We ran PBEsol calculations in Quantum ESPRESSO for 15 crystals of two elements. The table gives the resulting Fermi velocity and mean nearest-neighbour distance for each of them.

```
crystal	mean Fermi velocity (×10⁵ m/s)	mean nearest-neighbour distance (Å)
Sr3Ga (Fm-3m)	3.4	3.60
PbBi (WC type)	11.5	3.42
YSn3 (Cu3Au type)	7.2	3.28
HfNb3 (P-6m2)	3.8	2.90
HfPt (CsCl type)	6.5	2.85
MgAu (NiAs type)	10.3	2.73
TaGa3 (I4/mmm)	3.8	2.67
RhRu3 (R-3m)	5.7	2.65
VW (Cmmm)	5.1	2.62
Hg2F (CdI2 type)	10.3	2.60
CuSi (CsCl type)	11.9	2.57
TiP2 (P6/mmm)	5.1	2.50
FeCu (R-3m)	3.8	2.49
NiRu2 (fluorite)	3.5	2.39
SnH2 (I4/mmm)	10.9	2.27
```

Knowing the Fermi velocity of a crystal here does not tell you much about its mean nearest-neighbour distance. Looking at the mean nearest-neighbour distance column, the values range from 2.27 Å for SnH2 up to 3.60 Å for Sr3Ga.